Computed band gaps across crystals that contain indium

For this screening we calculated the band gaps of 14 crystals that contain indium using revPBE as implemented in Elk 10.4.9, and the results are collected in the table. Structural relaxation was done in a separate step with PBEsol, ahead of these calculations. One column, the mean atomic mass, is simply worked out from the formula rather than calculated.

```json
[
  {"crystal": "In4Sb3P (P-43m)", "mean atomic mass (u)": 106.9, "band gap (eV)": 0.0},
  {"crystal": "InP (rock salt)", "mean atomic mass (u)": 72.9, "band gap (eV)": 0.0},
  {"crystal": "GaInBi2 (P-4m2)", "mean atomic mass (u)": 150.6, "band gap (eV)": 0.0},
  {"crystal": "InAgSe2 (R-3m)", "mean atomic mass (u)": 95.2, "band gap (eV)": 0.0},
  {"crystal": "InSb (Immm)", "mean atomic mass (u)": 118.3, "band gap (eV)": 0.0},
  {"crystal": "In2AsP (P-4m2)", "mean atomic mass (u)": 83.9, "band gap (eV)": 0.2},
  {"crystal": "LiInS2 (Pmmm)", "mean atomic mass (u)": 46.5, "band gap (eV)": 0.4},
  {"crystal": "InCuO2 (R-3m)", "mean atomic mass (u)": 52.6, "band gap (eV)": 0.4},
  {"crystal": "InAlSb2 (P-4m2)", "mean atomic mass (u)": 96.3, "band gap (eV)": 0.7},
  {"crystal": "InP (zinc blende)", "mean atomic mass (u)": 72.9, "band gap (eV)": 0.8},
  {"crystal": "AlGa2InP4 (P-4m2)", "mean atomic mass (u)": 50.6, "band gap (eV)": 1.5},
  {"crystal": "AlInP2 (P-4m2)", "mean atomic mass (u)": 50.9, "band gap (eV)": 1.7},
  {"crystal": "NbInO4 (P-4m2)", "mean atomic mass (u)": 45.3, "band gap (eV)": 2.1},
  {"crystal": "ScInF6 (R-3)", "mean atomic mass (u)": 34.2, "band gap (eV)": 6.2}
]
```

On the whole, the mean atomic mass and the band gap run against each other: where the mean atomic mass is higher, the band gap tends to be smaller. Not every crystal fits, though. InAlSb2 has a mean atomic mass of 96.3 u against 72.9 u for InP (rock salt), but its band gap, at 0.7 eV, is larger than the 0.0 eV of InP (rock salt).

Measured band gaps are usually larger than those calculated with revPBE.